Crystals that contain aluminium compared by minimum direct gap and formation energy

We calculated the minimum direct gap and formation energy of 8 crystals that contain aluminium with WC, using SIESTA 5.4.2, and collect the values below.

| crystal | minimum direct gap (eV) | formation energy (eV/atom) |
|---|---|---|
| La5AlO9 (R3) | 3.8 | −3.429 |
| Al6AsP5 (C222) | 1.4 | −0.572 |
| TaAlO4 (I4_1md) | 2.4 | −3.035 |
| Al3As2P (Imm2) | 1.5 | −0.515 |
| Al5InN6 (Cm) | 2.7 | −1.381 |
| Al4GaAsP4 (R3m) | 1.7 | −0.527 |
| ZnAlPSe (R3m) | 2.1 | −0.590 |
| Al2GaAsP2 (P3m1) | 1.5 | −0.484 |

La5AlO9 reaches the largest minimum direct gap in the table (3.8 eV), while Al6AsP5 has the smallest (1.4 eV). The minimum direct gap and the formation energy tend to move in opposite directions. Where the minimum direct gap is larger, the formation energy is mostly lower. Compare Al3As2P and Al6AsP5: the minimum direct gap is 1.5 eV for Al3As2P and 1.4 eV for Al6AsP5, while the formation energy is −0.515 eV/atom and −0.572 eV/atom. Against the tendency, the formation energy of Al3As2P is higher.